**Calculated densities of states near the Fermi level of crystals of space group Cmmm that contain molybdenum**

Below are densities of states near the Fermi level for 9 crystals of space group Cmmm that contain molybdenum, as obtained from calculations with PW91 in FLEUR MaX-R8.1. All structures were first relaxed with PBE and then used as input. Mean atomic mass is given for reference and is fixed by the formula of each crystal.

```
crystal  mean atomic mass (u)  DOS within 0.2 eV of the Fermi level (states/eV per atom)
WMoO4                      57                                                      0.309
TiMo3                      84                                                      0.906
NbMo3                      95                                                      0.518
AgMo3                      99                                                      0.691
TaMo3                     117                                                      0.485
WMo3                      118                                                      0.586
TaMo                      138                                                      0.717
WMo                       140                                                      0.575
W2Mo                      155                                                      0.535
```

Of all entries, TiMo3 shows the highest density of states near the Fermi level (0.906 states/eV per atom) and WMoO4 the lowest (0.309 states/eV per atom). Within this set, mean atomic mass does not follow density of states near the Fermi level in any clear way. Mean density of states near the Fermi level: 0.501 states/eV per atom for the 4 crystals that contain tungsten, 0.663 states/eV per atom for the remaining ones.